### Computed values for manganese-doped crystals: gap between filled and empty levels and maximum atomic spin moment

Here we turn to 9 manganese-doped crystals, whose gap between filled and empty levels and maximum atomic spin moment were calculated with PBEsol. All calculations were made in Quantum ESPRESSO, and the table below sets out the results.

| crystal | crystal structure | defect | gap between filled and empty levels (eV) | max. spin moment of an atom (μB) |
|---|---|---|---|---|
| RuAs2 | Pnnm | Mn-doped, cell of 24 atoms | 0.000 | 1.182 |
| Sc5InN6 | P-3m1 | Mn-doped, cell of 36 atoms | 0.000 | 2.155 |
| SrTiO3 | cubic perovskite | Mn-doped, cell of 40 atoms | 1.467 | 2.325 |
| Li3N | P6/mmm | Mn-doped, +1% biaxial strain in the (0001) plane, cell of 32 atoms | 0.282 | 2.974 |
| SiGe2 | Imm2 | Mn-doped, cell of 30 atoms | 0.000 | 3.048 |
| Sc2SnPbO6 | R3 | Mn-doped, cell of 30 atoms | 0.000 | 3.220 |
| CsLi2Cl3 | Cmcm | Mn-doped, cell of 24 atoms | 0.606 | 3.457 |
| MgZn4CdO6 | Pmm2 | Mn-doped, cell of 24 atoms | 0.000 | 3.701 |
| MgZn2O3 | P3m1 | Mn-doped, cell of 36 atoms | 0.000 | 3.799 |

The maximum atomic spin moment spans a range from 1.182 μB for Mn-doped RuAs2 up to 3.799 μB for Mn-doped MgZn2O3. In this set of crystals, knowing the maximum atomic spin moment tells us little about the gap between filled and empty levels. The two show no clear connection.